Crystals of four elements: calculated band gap and effective electron mass

For 6 crystals of four elements, the band gap and effective electron mass listed here were calculated with WC, using FLEUR. Prior to the calculations, PBE+D3(BJ) was used to relax the crystal structures. The mean atomic mass in the table is not a result of the calculations but follows from the formula.

```
crystal              band gap (eV)  mean atomic mass (u)  electron mass (mₑ)
Cs2CaH2Cl2 (P4/mmm)          3.636                  54.1               1.071
Rb2CaH2Cl2 (P4/mmm)          3.546                  40.6               0.874
K2CaH2Cl2 (P4/mmm)           3.354                  27.3               0.820
Na2CaH2Cl2 (P4/mmm)          2.505                  22.7               0.612
HfPtSe2S2 (Pm)               0.353                  99.3               0.492
GaInSeS (R3m)                0.456                  73.9               0.116
```

At the top of the range in band gap stands Cs2CaH2Cl2 with 3.636 eV, while HfPtSe2S2, with 0.353 eV, sits at the bottom. Where the effective electron mass is larger, the band gap is usually larger too. For HfPtSe2S2, the effective electron mass of 0.492 mₑ exceeds the 0.116 mₑ of GaInSeS, yet its band gap is smaller, 0.353 eV against 0.456 eV, contrary to the trend. In the series Na2CaH2Cl2 2.505 eV, K2CaH2Cl2 3.354 eV, Rb2CaH2Cl2 3.546 eV, Cs2CaH2Cl2 3.636 eV, the band gap increases steadily from one member to the next.